**Computed minimum direct gaps of crystals that contain aluminium**

Quantum ESPRESSO calculations at the PBEsol level provide the minimum direct gaps listed here for 9 crystals that contain aluminium. Before these calculations, all structures were relaxed with PBE+D3(BJ). The mean atomic mass is not a calculated result but follows from the formula.

```
crystal,minimum direct gap (eV),mean atomic mass (u)
AlB7As8 (Imm2),0.6,43.9
Al2SeS (R3m),2.3,41.2
AlB7P8 (Imm2),0.7,21.9
AlB2PN2 (Cm),1.8,17.9
AlBN2 (P3m1),1.6,16.5
Al3B5N8 (Imm2),1.6,15.4
AlB3N4 (Pmm2),2.7,14.4
AlB5N6 (R32),3.7,13.8
AlB7N8 (Imm2),2.8,13.4
```

Of all entries, AlB5N6 has the largest minimum direct gap, at 3.7 eV, and AlB7As8 the smallest, at 0.6 eV. Where the minimum direct gap is larger, the mean atomic mass tends to be lower. Compared with AlBN2, Al2SeS has the larger minimum direct gap (2.3 eV against 1.6 eV), yet its mean atomic mass, at 41.2 u against 16.5 u, is higher.